Using PBEsol in the unnamed code, we calculated the minimum direct gap and c-axis lattice thermal conductivity at 300 K of 9 crystals of two elements, and the results are listed below.

| crystal | structure | minimum direct gap (eV) | c-axis lattice thermal conductivity at 300 K (W/(m K)) |
|---|---|---|---|
| Si3Ge | R3m | 1.077 | 57.8 |
| CO2 | P4_12_12 | 6.761 | 46.2 |
| Al2O3 | R-3c | 6.030 | 36.2 |
| ZnS | R3m | 2.140 | 33.7 |
| InP | P4_2/mnm | 0.712 | 27.0 |
| CaF2 | rutile | 6.833 | 11.4 |
| CdS | R3m | 1.074 | 11.3 |
| SiO2 | I-42d | 5.814 | 9.9 |
| HgO | P3_221 | 1.559 | 1.8 |

For c-axis lattice thermal conductivity at 300 K, the extremes are Si3Ge (57.8 W/(m K)), with the highest value, and HgO (1.8 W/(m K)), with the lowest value. Knowing the minimum direct gap of a crystal in this set tells you little about its c-axis lattice thermal conductivity at 300 K.